We calculated the mean nearest-neighbour distance, density of states near the Fermi level and work function of 17 films with (0001) faces with r2SCAN, using VASP 6.6.1, and collect the results here.

| crystal | crystal structure | film | mean nearest-neighbour distance (Å) | DOS within 0.2 eV of the Fermi level (states/eV per atom) | work function (eV) |
|---|---|---|---|---|---|
| HfTi3(0001) | P6_3/mmc | 7.0 Å | 2.84 | 1.85 | 4.4 |
| BaSr4(0001) | R-3m | 17.2 Å | 4.26 | 1.78 | 2.6 |
| Ti3Pb(0001) | P6_3/mmc | 7.1 Å | 2.89 | 1.69 | 4.2 |
| TiNi3(0001) | P6_3/mmc | 6.2 Å | 2.48 | 1.21 | 5.0 |
| AlRh3(0001) | P6_3/mmc | 8.6 Å | 2.61 | 1.10 | 4.7 |
| Zr3N2(0001) | R-3c | 5.2 Å | 2.10 | 0.98 | 4.6 |
| WMo2(0001) | CdI2 type | 8.2 Å | 2.58 | 0.78 | 4.1 |
| TaGe2(0001) | P6_222 | 11.2 Å | 2.59 | 0.60 | 4.4 |
| NbSi2(0001) | P6_422 | 4.4 Å | 2.57 | 0.55 | 4.4 |
| Li(0001) | R-3m | 14.9 Å | 3.03 | 0.49 | 3.3 |
| BaPb3(0001) | R-3m | 14.3 Å | 3.37 | 0.48 | 3.2 |
| In(0001) | hcp | 15.8 Å | 3.29 | 0.47 | 3.9 |
| Ga(0001) | R-3m | 12.3 Å | 2.62 | 0.43 | 4.6 |
| Al(0001) | P6_3/mmc | 16.5 Å | 2.81 | 0.40 | 4.2 |
| LiZn3(0001) | P6_3/mmc | 6.4 Å | 2.70 | 0.36 | 4.3 |
| Ga2InAu2(0001) | P6_3/mmc | 19.3 Å | 2.64 | 0.36 | 4.2 |
| LiAu(0001) | – | 10 Å, Au at the surface | 2.59 | 0.31 | 4.4 |

In this table, BaSr4(0001) has the largest mean nearest-neighbour distance, at 4.26 Å, and Zr3N2(0001) the smallest, at 2.10 Å. In general, crystals with a larger work function have a smaller mean nearest-neighbour distance, although the relation is only approximate. One exception is HfTi3(0001), with a work function of 4.4 eV and a mean nearest-neighbour distance of 2.84 Å, compared with WMo2(0001), with a work function of 4.1 eV and a mean nearest-neighbour distance of 2.58 Å. Its work function is larger, but its mean nearest-neighbour distance is larger.